### Change in volume per atom and substitution energy of point defects in crystals that contain iodine

The table below lists the change in volume per atom and substitution energy of 7 point defects in crystals that contain iodine, all of which I calculated with PET-MAD-S 1.6 in UPET 0.3.1.

| crystal | crystal structure | defect | change in volume (%) | substitution energy (eV) |
|---|---|---|---|---|
| InI | Cmcm | Zn-doped, cell of 28 atoms | -2.6 | 1.1 |
| Cs2SnI6 | Fm-3m | Ga-doped, cell of 36 atoms | -1.5 | 0.7 |
| In2IBr | Amm2 | Cl-doped, cell of 24 atoms | -0.5 | -0.2 |
| CsRbPtI6 | F-43m | Sr-doped, cell of 36 atoms | -0.5 | -1.6 |
| Cs2TeI6 | Fm-3m | Sb-doped, cell of 36 atoms | -0.3 | -0.5 |
| Mg2AsI | P3m1 | Al-doped, −0.75% biaxial strain in the (0001) plane, cell of 36 atoms | -0.1 | 0.3 |
| MgHf2IN3 | P4/mmm | Zn-doped, cell of 28 atoms | 0.0 | 2.2 |

Sorting the crystals by substitution energy brings no clear order into their change in volume per atom. Among the crystals that contain caesium, 3 in all, the substitution energy averages -0.5 eV. The remaining crystals average 0.9 eV. The defects are neutral, and their energies are for atoms exchanged with the pure elements.